Values of band gap, elastic constant C12 and elastic constant C11 across crystals of space group I-4 that contain antimony

Calculations with PBEsol in VASP 6.6.1 give the band gap, elastic constant C12 and elastic constant C11 of 9 crystals of space group I-4 that contain antimony, collected in the table.

| crystal | band gap (eV) | C12 (GPa) | C11 (GPa) |
|---|---|---|---|
| ScSbO4 | 3.55 | -5.09 | 22.23 |
| AlSbO4 | 3.07 | -6.58 | 42.81 |
| BSbO4 | 2.63 | -2.05 | 78.45 |
| Al4InSb4P | 1.14 | 36.86 | 89.92 |
| Al4GaSb5 | 1.04 | 33.88 | 86.62 |
| InB4Sb4P | 0.68 | 52.32 | 171.87 |
| Ga4InSb4P | 0.15 | 33.33 | 89.97 |
| Ga4InSb5 | 0.00 | 30.30 | 81.17 |
| Be2SiSnSb4 | 0.00 | 40.95 | 90.78 |

A mean band gap of 3.08 eV is found for the 3 crystals that contain oxygen, against 0.50 eV for all others. In most cases, the band gap is smaller where the elastic constant C11 is higher. The trend does not hold for InB4Sb4P and Ga4InSb5. Although the elastic constant C11 of InB4Sb4P is higher (171.87 GPa versus 81.17 GPa), its band gap, 0.68 eV, is larger than that of Ga4InSb5, 0.00 eV.

Band gaps calculated with PBEsol are usually smaller than measured values.